**Computed density of states near the Fermi level and mean nearest-neighbour distance for films with (0001) faces**

Here are 10 films with (0001) faces, each with its density of states near the Fermi level and mean nearest-neighbour distance as calculated with PBE in GPAW.

```
crystal          crystal structure                     film  DOS within 0.2 eV of the Fermi level (states/eV per atom)  mean nearest-neighbour distance (Å)
Co(0001)                  P6_3/mmc                   14.1 Å                                                       0.88                               2.4520
Al2Co3(0001)                     –  10 Å, Al at the surface                                                       0.88                               2.4779
Ru(0001)                       hcp                   17.0 Å                                                       1.03                               2.6260
Nb2Mn(0001)                      –  11 Å, Nb at the surface                                                       1.02                               2.6364
TaNb3Mn2(0001)                   –  11 Å, Ta at the surface                                                       1.01                               2.6371
Li3Ga2(0001)                  R-3m                   18.4 Å                                                       0.35                               2.6577
Re(0001)                  P6_3/mmc                    6.7 Å                                                       1.14                               2.6968
Mg7Ag2Au3(0001)                  –  13 Å, Ag at the surface                                                       0.41                               2.7074
Ti(0001)                       hcp                   18.6 Å                                                       1.41                               2.8093
Pb(0001)                         –  15 Å, Pb at the surface                                                       0.70                               3.4726
```

There is no obvious link between the density of states near the Fermi level and the mean nearest-neighbour distance here.